## Summary of maximum atomic spin moment and gap between filled and empty levels for point defects in crystals that contain hafnium

Calculations with vdW-DF in SIESTA gave the maximum atomic spin moment and gap between filled and empty levels listed here for 6 point defects in crystals that contain hafnium. The geometries used here came from an earlier relaxation with PBEsol.

| crystal | crystal structure | defect | max. spin moment of an atom (μB) | gap between filled and empty levels (eV) |
|---|---|---|---|---|
| ZrHf2SnO8 | Pmmm | Hf vacancy (site 2 of 2), cell of 23 atoms | 0.7 | 0.000 |
| HfTiO4 | Pmc2_1 | Sc-doped, cell of 24 atoms | 0.2 | 0.000 |
| HfTi3O8 | Cm | Bi-doped, cell of 36 atoms | 0.2 | 0.116 |
| ZrHf3O8 | Pmm2 | 6.25% N | 0.6 | 0.346 |
| Hf2SiGeO8 | I-4m2 | 3.12% N | 0.8 | 0.988 |
| HfSi3O8 | C2/m | 6.25% N | 0.8 | 1.369 |

Where the maximum atomic spin moment was larger, the gap between filled and empty levels was usually larger too. One exception was the Hf vacancy in ZrHf2SnO8: its maximum atomic spin moment was larger than that of Bi-doped HfTi3O8 (0.7 μB against 0.2 μB), yet its gap between filled and empty levels was smaller (0.000 eV against 0.116 eV).